Computed ionisation energy, minimum direct gap and electron affinity for films that contain phosphorus

Listed below are 10 films that contain phosphorus together with their ionisation energy, minimum direct gap and electron affinity, as calculated with MS2 using GPAW. Before these calculations, all structures were relaxed with PBE.

```
crystal          crystal structure    film  ionisation energy (eV)  minimum direct gap (eV)  electron affinity (eV)
AlGa2P3(010)                  Imm2   5.8 Å                     5.8                      0.9                    5.16
B2PN(11-20)                    R3m  10.2 Å                     5.0                      1.1                    4.69
AlB2P3(11-20)                 P3m1   8.5 Å                     5.4                      1.1                    4.65
AlP(110)               zinc blende   9.7 Å                     6.0                      1.5                    4.64
GaP(110)               zinc blende  15.6 Å                     5.6                      2.1                    4.18
Ga2AsP(100)                 Pmn2_1   7.9 Å                     5.6                      2.0                    3.77
Na3PSe4(100)               P-42_1c  11.1 Å                     5.7                      2.0                    3.69
Al2GaP3(11-20)                P3m1   3.9 Å                     6.2                      2.6                    3.68
AlGa3As2P2(010)                 Cm   4.0 Å                     5.8                      2.3                    3.68
AlGaInP3(010)                   Cm   4.0 Å                     5.9                      2.4                    3.64
```

The minimum direct gap and the electron affinity tend to move in opposite directions: where the minimum direct gap is larger, the electron affinity is mostly smaller. The trend does not hold for GaP(110) and Na3PSe4(100). Although the minimum direct gap of GaP(110) is larger, at 2.1 eV compared with 2.0 eV, its electron affinity is larger: 4.18 eV against 3.69 eV.